**Comparison of elastic constant C33, elastic constant C44, mean nearest-neighbour distance and bulk modulus across crystals of space group R3m**

Below are the elastic constant C33, elastic constant C44, mean nearest-neighbour distance and bulk modulus of 18 crystals of space group R3m. Every value was computed with PET-OMat-S using UPET.

| crystal | C33 (GPa) | C44 (GPa) | mean nearest-neighbour distance (Å) | bulk modulus (GPa) |
|---|---|---|---|---|
| HfTi4V2N7 | 428.2 | 175 | 2.118 | 260 |
| Ta3VWC5 | 521.8 | 208 | 2.185 | 319 |
| MgSnTeC | 125.6 | 15 | 2.352 | 53 |
| GaIn4Sb5 | 74.6 | 16 | 2.819 | 39 |
| Al5Sb3As2 | 111.6 | 28 | 2.577 | 55 |
| MnZnSeS | 131.2 | 22 | 2.612 | 69 |
| TaGeC2 | 335.1 | 51 | 2.042 | 168 |
| Y5Ga2N7 | 215.4 | 24 | 2.147 | 112 |
| Al3Ga2Sb2As3 | 114.1 | 29 | 2.538 | 54 |
| AlGa2BN4 | 493.3 | 97 | 1.787 | 201 |
| NaSbSeS | 51.8 | 19 | 2.855 | 38 |
| TaAlW5Mo | 412.6 | 77 | 2.723 | 247 |
| Si9Ge | 178.5 | 53 | 2.370 | 84 |
| VTlC2 | 212.1 | 41 | 1.981 | 114 |
| AlIn4Sb5 | 76.7 | 16 | 2.816 | 41 |
| ScAlGa2N4 | 463.3 | 112 | 2.124 | 212 |
| ScIn3Pt2 | 116.8 | 21 | 2.759 | 89 |
| Mn2CoPdSb2 | 163.4 | 41 | 2.539 | 106 |

The elastic constant C44 is highest for Ta3VWC5 and lowest for MgSnTeC, at 208 GPa and 15 GPa respectively. On the whole, crystals with a higher bulk modulus also have a higher elastic constant C44, though the trend is not strict. This does not hold for ScIn3Pt2 and Al3Ga2Sb2As3. The bulk modulus of ScIn3Pt2 is higher (89 GPa against 54 GPa), but its elastic constant C44 of 21 GPa is lower than the 29 GPa of Al3Ga2Sb2As3. The same happens with MgSnTeC and NaSbSeS: MgSnTeC has the higher bulk modulus (53 GPa vs 38 GPa), while its elastic constant C44 (15 GPa) is lower than that of NaSbSeS (19 GPa). Of the crystals in the table, 3 contain vanadium. Their mean elastic constant C44 is 141 GPa, while that of the others is 41 GPa.